The following values of mean nearest-neighbour distance, work function, surface energy and density of states near the Fermi level were obtained by calculation for 9 films with (001) faces that contain platinum. All calculations used PBEsol as implemented in VASP.

| crystal | crystal structure | film | mean nearest-neighbour distance (Å) | work function (eV) | surface energy (J/m²) | DOS within 0.2 eV of the Fermi level (states/eV per atom) |
|---|---|---|---|---|---|---|
| ZrPt(001) | Cmcm | 8.5 Å | 2.685 | 4.164 | 2.115 | 0.78 |
| VNiPt(001) | C2/c | 10.7 Å | 2.520 | 5.098 | 2.335 | 0.89 |
| CoPtSi2(001) | P2_1 | 14.1 Å | 2.342 | 5.045 | 1.269 | 0.34 |
| Fe2CoPt(001) | Cmcm | 8.1 Å | 2.438 | 4.917 | 2.132 | 0.77 |
| Al9Pt2(001) | P2_1/c | 4.4 Å | 2.464 | 4.385 | 1.485 | 0.47 |
| VPt2(001) | Immm | 8.4 Å | 2.654 | 5.298 | 2.630 | 1.23 |
| Ag2Pt3(001) | C2/m | 4.5 Å | 2.693 | 4.512 | 1.540 | 0.93 |
| Al2CuPt(001) | P2_1 | 9.6 Å | 2.485 | 4.493 | 1.379 | 0.32 |
| Pt(001) | fcc | 11.8 Å | 2.742 | 5.793 | 2.203 | 1.79 |

- Among these crystals the mean nearest-neighbour distance is largest for Pt(001) (2.742 Å) and smallest for CoPtSi2(001) (2.342 Å).
- In general, the mean nearest-neighbour distance is larger where the density of states near the Fermi level is higher.
- One departure from this concerns Fe2CoPt(001) and Al2CuPt(001). Although the density of states near the Fermi level of Fe2CoPt(001) is higher, at 0.77 states/eV per atom against 0.32 states/eV per atom, its mean nearest-neighbour distance is smaller, at 2.438 Å against 2.485 Å.